### Calculated band gaps for crystals that contain lead

This table collects calculated band gaps for 16 crystals that contain lead, obtained with LDA in Elk. The crystal structures had been relaxed with rev-vdW-DF2 before these calculations. The mean atomic mass was not calculated with the method above. It follows from the chemical formula.

```
crystal             mean atomic mass (u)  band gap (eV)
PbTe (rock salt)                     167          0.707
PbI2 (CdI2 type)                     154          2.022
Pb4TeSe3 (P4mm)                      149          0.265
PbSe (NiAs type)                     143          0.000
PbSe (CsCl type)                     143          0.000
PbSe (rock salt)                     143          0.256
Pb2SeS (Amm2)                        131          0.650
PbS (Cmcm)                           120          0.946
PbP (P-3m1)                          119          0.000
SnPbSbF (Amm2)                       117          0.000
Ag2PbPI (P3m1)                       116          0.522
PbO (Cmce)                           112          1.622
ZrPbAsN (P3m1)                        97          0.000
SnPbPF (Amm2)                         94          0.000
CaSn2PbI4F4 (P4mm)                    89          1.639
MgPb3O4 (I4mm)                        89          2.098
```

The 3 crystals that contain iodine have a mean band gap of 1.394 eV, while the others have one of 0.503 eV. The mean atomic mass does not follow the band gap in any clear way for these crystals.